## Calculated change in volume per atom, density of states near the Fermi level and distance to the site's neighbours for point defects in crystals that contain germanium

This brief covers 7 point defects in crystals that contain germanium. The change in volume per atom, density of states near the Fermi level and distance to the site's neighbours in the table come from my HSE12s calculations in the unnamed code.

| crystal | crystal structure | defect | change in volume (%) | DOS within 0.4 eV of the Fermi level (states/eV per atom) | mean distance to neighbours (Å) |
|---|---|---|---|---|---|
| TaGe2 | P6_222 | Sb-doped, cell of 27 atoms | 1.69 | 0.27 | 2.85 |
| SrNi2Ge | P6_3/mmc | Pd-doped, cell of 32 atoms | 1.10 | 0.44 | 2.54 |
| Mo3Ge | Pm-3n | Sb-doped, cell of 32 atoms | 1.25 | 0.41 | 2.80 |
| BaMgAgGe2 | I-4m2 | In-doped, cell of 45 atoms | 1.16 | 0.24 | 2.84 |
| Hf5Ge3 | P6_3/mcm | Sb-doped, cell of 32 atoms | 1.14 | 0.41 | 2.98 |
| V3Ge | Pm-3n | Sn-doped, cell of 32 atoms | 1.58 | 0.81 | 2.73 |
| Ti4Co7Ge6 | Im-3m | 8.33% Sb | 1.99 | 0.47 | 2.49 |

The density of states near the Fermi level is highest for Sn-doped V3Ge and lowest for In-doped BaMgAgGe2, at 0.81 states/eV per atom and 0.24 states/eV per atom respectively. I see a tendency for a larger distance to the site's neighbours to go with a lower density of states near the Fermi level. It is not without exceptions. Sb-doped Hf5Ge3 and In-doped BaMgAgGe2 do not fit the tendency. With 2.98 Å against 2.84 Å, Sb-doped Hf5Ge3 has the larger distance to the site's neighbours, while its density of states near the Fermi level of 0.41 states/eV per atom is higher than the 0.24 states/eV per atom of In-doped BaMgAgGe2.